Calculations with PET-OMat-S, performed in UPET, provide the volume per atom and density of the 13 crystals with the Heusler structure that contain cobalt gathered in the following table. The mean atomic mass simply reflects the formula of each crystal and is not a calculated result.

<table>
<tr><th>crystal</th><th>volume per atom (Å³)</th><th>mean atomic mass (u)</th><th>density (g/cm³)</th></tr>
<tr><td>FeCoPt2</td><td>13.842</td><td>126.23</td><td>15.144</td></tr>
<tr><td>NbCo2Ir</td><td>13.505</td><td>100.75</td><td>12.387</td></tr>
<tr><td>FeCo2Pt</td><td>12.602</td><td>92.20</td><td>12.149</td></tr>
<tr><td>TiCo2Bi</td><td>15.081</td><td>93.68</td><td>10.315</td></tr>
<tr><td>FeCoPd2</td><td>13.759</td><td>81.90</td><td>9.885</td></tr>
<tr><td>MnCoSn2</td><td>15.526</td><td>87.82</td><td>9.393</td></tr>
<tr><td>CoNi2Sn</td><td>13.116</td><td>73.76</td><td>9.338</td></tr>
<tr><td>CdCo2Ge</td><td>13.596</td><td>75.73</td><td>9.249</td></tr>
<tr><td>MnCo2Sn</td><td>13.418</td><td>72.88</td><td>9.019</td></tr>
<tr><td>GaCoCu2</td><td>12.096</td><td>63.94</td><td>8.777</td></tr>
<tr><td>Co2NiSi</td><td>10.678</td><td>51.16</td><td>7.956</td></tr>
<tr><td>NbAlCo2</td><td>13.292</td><td>59.44</td><td>7.425</td></tr>
<tr><td>VAlCo2</td><td>11.897</td><td>48.95</td><td>6.832</td></tr>
</table>

A higher mean atomic mass generally goes along with a larger volume per atom in this set. Not every pair follows this pattern. Although NbCo2Ir has a higher mean atomic mass than MnCoSn2, 100.75 u versus 87.82 u, its volume per atom of 13.505 Å³ is smaller than that of MnCoSn2, which is 15.526 Å³. The comparison of FeCo2Pt with CdCo2Ge gives a further case of this kind. With a mean atomic mass of 92.20 u, FeCo2Pt lies above CdCo2Ge at 75.73 u, and still its volume per atom (12.602 Å³) is smaller than that of CdCo2Ge (13.596 Å³). In terms of volume per atom, the table spans from Co2NiSi, at 10.678 Å³, up to MnCoSn2, at 15.526 Å³.